Formation energy, effective electron mass, band gap and mean nearest-neighbour distance of crystals of space group C2/m that contain oxygen from calculation

The table below lists 16 crystals of space group C2/m that contain oxygen together with their formation energy, effective electron mass, band gap and mean nearest-neighbour distance, all of which were calculated with PBEsol in VASP.

| crystal | formation energy (eV/atom) | electron mass (mₑ) | band gap (eV) | mean nearest-neighbour distance (Å) |
|---|---|---|---|---|
| MgCr2NiO8 | −1.84 | 2.356 | 0.818 | 1.71 |
| Lu2Pb2O7 | −2.11 | 0.296 | 1.101 | 2.08 |
| LiBiO3 | −1.26 | 0.371 | 1.103 | 2.11 |
| Mg2GeSn2O8 | −2.01 | 0.285 | 1.705 | 1.95 |
| NaLi3O4 | −1.35 | 0.998 | 1.984 | 1.79 |
| V2ZnCdO7 | −2.04 | 2.844 | 2.099 | 1.79 |
| Mg2GeSnO6 | −2.10 | 0.258 | 2.295 | 1.99 |
| LiZr2SbO6 | −2.64 | 0.790 | 2.321 | 2.01 |
| Sr2WO5 | −2.66 | 0.728 | 2.770 | 1.99 |
| Li3La2YO6 | −2.83 | 0.531 | 3.134 | 1.93 |
| LaY5Ta2O14 | −3.52 | 1.863 | 3.496 | 2.09 |
| ScInSi2O7 | −2.81 | 0.486 | 3.553 | 1.72 |
| Ga2Si2O7 | −2.41 | 0.372 | 3.651 | 1.69 |
| LaLuO3 | −3.51 | 1.181 | 3.758 | 2.25 |
| Lu2C2O7 | −2.32 | 0.934 | 4.189 | 1.52 |
| Y2Hf2O7 | −3.60 | 0.478 | 4.327 | 2.01 |

The two ends of the table in formation energy are LiBiO3, with −1.26 eV/atom, and Y2Hf2O7, with −3.60 eV/atom, the former having the highest formation energy and the latter the lowest formation energy. If we order the crystals by band gap, we see that those with a larger band gap mostly have a lower formation energy, though not in every case. Compare Lu2C2O7 with Li3La2YO6: Lu2C2O7 has the larger band gap, 4.189 eV against 3.134 eV, while its formation energy of −2.32 eV/atom is higher than the −2.83 eV/atom of Li3La2YO6. Grouping the table in two, the 3 crystals that contain yttrium reach a mean formation energy of −3.32 eV/atom, and the other crystals one of −2.24 eV/atom.

Whether all of these crystals can be made is not something calculations of this kind can show, and a number of them exist only on paper.